Point defects in crystals that contain aluminium, defect formation energy, maximum atomic spin moment and maximum gap near the Fermi level

The table lists the defect formation energy, maximum atomic spin moment and maximum gap near the Fermi level of 8 point defects in crystals that contain aluminium, calculated with LDA in VASP.

| crystal | crystal structure | defect | defect formation energy (eV) | max. spin moment of an atom (μB) | max. gap near the Fermi level (eV) |
|---|---|---|---|---|---|
| Mg2AlGa3O8 | Imm2 | Ga vacancy (4-fold site), cell of 27 atoms | 10.7 | 0.53 | 3.019 |
| LiAlO2 | R-3m | F interstitial, cell of 29 atoms | 2.2 | 0.41 | 5.112 |
| Al2O3 | C2/m | Al vacancy (6-fold site), cell of 29 atoms | 13.4 | 0.40 | 4.938 |
| AlGaO3 | C2/m | Al vacancy, cell of 29 atoms | 13.2 | 0.39 | 3.352 |
| AlIn3O6 | R3 | In vacancy (site 3 of 3), cell of 39 atoms | 8.9 | 0.30 | 1.971 |
| AlGa2InO6 | R3 | Al vacancy, cell of 39 atoms | 12.9 | 0.29 | 2.759 |
| ScAlN2 | P3m1 | Sc interstitial, cell of 37 atoms | 5.1 | 0.24 | 1.716 |
| AlBAs2 | R3m | As vacancy (next to 1 B), cell of 27 atoms | 1.5 | 0.21 | 0.513 |

- The largest maximum atomic spin moment belongs to the Ga vacancy in Mg2AlGa3O8 (0.53 μB), the smallest maximum atomic spin moment to the As vacancy in AlBAs2 (0.21 μB).
- A larger maximum atomic spin moment generally goes with a larger maximum gap near the Fermi level.
- The Ga vacancy in Mg2AlGa3O8 and the Al vacancy in Al2O3 run against this tendency. The Ga vacancy in Mg2AlGa3O8 has the larger maximum atomic spin moment, 0.53 μB against 0.40 μB, but its maximum gap near the Fermi level, 3.019 eV, is smaller than the 4.938 eV of the Al vacancy in Al2O3.
- Averaged over the 3 crystals that contain gallium, the maximum atomic spin moment is 0.40 μB. Averaged over the others, it is 0.31 μB.

The defects considered carry no charge, and the reference for exchanged atoms is the pure elements.